# Computed band gaps of selected crystals of space group P3_121

Calculations with PBE in SIESTA provided the band gaps of the 12 crystals of space group P3_121 in the table. The column of mean atomic masses follows from the formulas and requires no calculation of the crystals.

| crystal | mean atomic mass (u) | band gap (eV) |
|---|---|---|
| HgTe | 164.1 | 0.63 |
| HgSe | 139.8 | 0.00 |
| Te | 127.6 | 0.17 |
| HgS | 116.3 | 0.00 |
| Ga2O3 | 37.5 | 1.49 |
| GaPO4 | 27.4 | 4.34 |
| TiO2 | 26.6 | 3.32 |
| Al2O3 | 20.4 | 3.45 |
| AlPO4 | 20.3 | 5.59 |
| SiO2 | 20.0 | 5.68 |
| CO2 | 14.7 | 6.01 |
| B2O3 | 13.9 | 6.32 |

- For most pairs of crystals in the table, the one with the higher mean atomic mass has the smaller band gap.
- Although the mean atomic mass of HgTe (164.1 u) is higher than that of HgS (116.3 u), the band gap of HgTe (0.63 eV) is larger than that of HgS (0.00 eV).
- For the 8 crystals that contain oxygen, the mean band gap is 4.53 eV. For the remaining crystals it is 0.20 eV.